Here are calculated values for 7 crystals of space group I2_12_12_1 that contain phosphorus, covering lattice parameter c, lattice parameter b and density, obtained with GFN1-xTB using tblite.

| crystal | c (Å) | b (Å) | density (g/cm³) |
|---|---|---|---|
| Al4AsP3 | 22.2099 | 5.5560 | 2.7 |
| ScAlGa2P4 | 21.7724 | 5.5888 | 3.2 |
| Al3InAs2P2 | 22.5005 | 5.6690 | 3.8 |
| AlGa3As2P2 | 22.6110 | 5.6719 | 4.1 |
| AlIn3P4 | 23.3016 | 5.8684 | 4.1 |
| In4AsP3 | 23.9675 | 5.9948 | 4.8 |
| In4As3P | 24.1933 | 6.0439 | 5.4 |

On the whole, a larger lattice parameter b goes along with a higher density in this set. For the 4 crystals that contain indium, the mean density is 4.5 g/cm³. The rest of the table averages 3.3 g/cm³. The density spans from 2.7 g/cm³ for Al4AsP3 up to 5.4 g/cm³ for In4As3P. Keep in mind that this kind of calculation says nothing about whether every one of these crystals can be made. Some are known only on paper.